Calculated surface energy and mean nearest-neighbour distance for films with (001) faces

The following table collects the surface energy and mean nearest-neighbour distance for 8 films with (001) faces. Every entry comes from a calculation with PET-OMat-S in UPET 0.3.1.

| crystal | crystal structure | film | surface energy (J/m²) | mean nearest-neighbour distance (Å) |
|---|---|---|---|---|
| ScN(001) | rock salt | 6.8 Å | 1.2 | 2.199 |
| HfN(001) | rock salt | 9.0 Å | 1.1 | 2.196 |
| FeCo4(001) | Immm | 6.3 Å | 2.4 | 2.394 |
| LaNiBN(001) | P4/nmm | 7.4 Å | 0.7 | 1.905 |
| W2MoSi6(001) | Immm | 9.7 Å | 2.6 | 2.573 |
| Ti2N(001) | I4_1/amd | 13.2 Å | 1.8 | 2.056 |
| Ni2Pd(001) | C2/c | 6.3 Å | 1.7 | 2.522 |
| NiRuSi2(001) | P2_1 | 13.7 Å | 1.8 | 2.369 |

Now compare mean nearest-neighbour distance with surface energy. On the whole, the crystals with a larger mean nearest-neighbour distance are also the ones whose surface energy is higher. A departure from this is found for ScN(001) and Ti2N(001). Although the mean nearest-neighbour distance of ScN(001) is larger (2.199 Å versus 2.056 Å), its surface energy is lower (1.2 J/m² versus 1.8 J/m²). The largest mean nearest-neighbour distance in the table belongs to W2MoSi6(001) (2.573 Å). The smallest belongs to LaNiBN(001) (1.905 Å).